## Table of density of states near the Fermi level, Fermi velocity, formation energy and density, crystals of three elements

The table lists the density of states near the Fermi level, Fermi velocity, formation energy and density of 8 crystals of three elements. All values were calculated with PBEsol in VASP.

| crystal | structure | DOS within 0.2 eV of the Fermi level (states/eV per atom) | mean Fermi velocity (×10⁵ m/s) | formation energy (eV/atom) | density (g/cm³) |
|---|---|---|---|---|---|
| ZrSiN2 | P4/mmm | 0.417 | 7.37 | -0.73 | 5.5 |
| TiMoC2 | P4/mmm | 0.402 | 6.37 | -0.51 | 7.0 |
| LaPdSn | half-Heusler | 1.680 | 1.96 | -0.81 | 7.8 |
| NbGa2Ru | I-4m2 | 0.520 | 3.93 | -0.24 | 9.3 |
| AuBiSe2 | R-3m | 0.271 | 7.12 | -0.13 | 10.0 |
| AlFe2W | Heusler | 0.787 | 1.90 | -0.25 | 11.0 |
| Co2ReGe | Heusler | 1.758 | 1.49 | 0.23 | 12.8 |
| InCuAu2 | P4/mmm | 0.290 | 11.87 | -0.10 | 14.3 |

The formation energy is highest for Co2ReGe and lowest for LaPdSn. The two values are 0.23 eV/atom and -0.81 eV/atom. A higher formation energy usually goes with a higher density in this table. Compare ZrSiN2 and LaPdSn. ZrSiN2 has the higher formation energy, -0.73 eV/atom against -0.81 eV/atom. Its density, 5.5 g/cm³, is still lower than the 7.8 g/cm³ of LaPdSn.